We begin with a table of 10 crystals that contain tantalum and their volume per atom and density. The values come from calculations with PET-MAD-S 1.6, carried out in UPET. Unlike the other columns, the mean atomic mass does not come from the calculations but from the formula of each crystal.

| crystal | mean atomic mass (u) | volume per atom (Å³) | density (g/cm³) |
|---|---|---|---|
| TaCu3S4 (P-43m) | 62 | 20.757 | 5.00 |
| Ta3V (Cmmm) | 148 | 17.042 | 14.46 |
| TiTaRe2 (Heusler) | 150 | 15.741 | 15.86 |
| Ta3WSi2 (C2) | 130 | 15.523 | 13.96 |
| Ta2Nb2TeC2S (Pmm2) | 91 | 14.889 | 10.20 |
| Ta3Nb3CN2 (P3) | 96 | 13.562 | 11.72 |
| Ta4NbC5 (R-3m) | 88 | 11.144 | 13.06 |
| ZrHfTa2O8 (Pm) | 63 | 11.058 | 9.51 |
| TaNb2GeO8 (Pmm2) | 47 | 10.767 | 7.29 |
| Li2TaNbO6 (R-3) | 38 | 10.567 | 6.03 |

Of all the crystals listed, TiTaRe2 has the highest density, at 15.86 g/cm³. The lowest density belongs to TaCu3S4, at 5.00 g/cm³. There is a tendency in the table for the mean atomic mass to be higher where the density is higher.

An exception is Ta4NbC5. Its density (13.06 g/cm³) is higher than that of Ta2Nb2TeC2S (10.20 g/cm³), while its mean atomic mass (88 u) is lower than that of Ta2Nb2TeC2S (91 u). The volume per atom of Ta2Nb2TeC2S is 14.889 Å³, while that of Ta4NbC5 is 11.144 Å³. Because density is mean atomic mass over volume per atom, this larger volume is what makes Ta2Nb2TeC2S the less dense of the two, despite its heavier atoms. Among the crystals, 3 contain oxygen. Their mean density is 7.61 g/cm³, against 12.04 g/cm³ for the other crystals.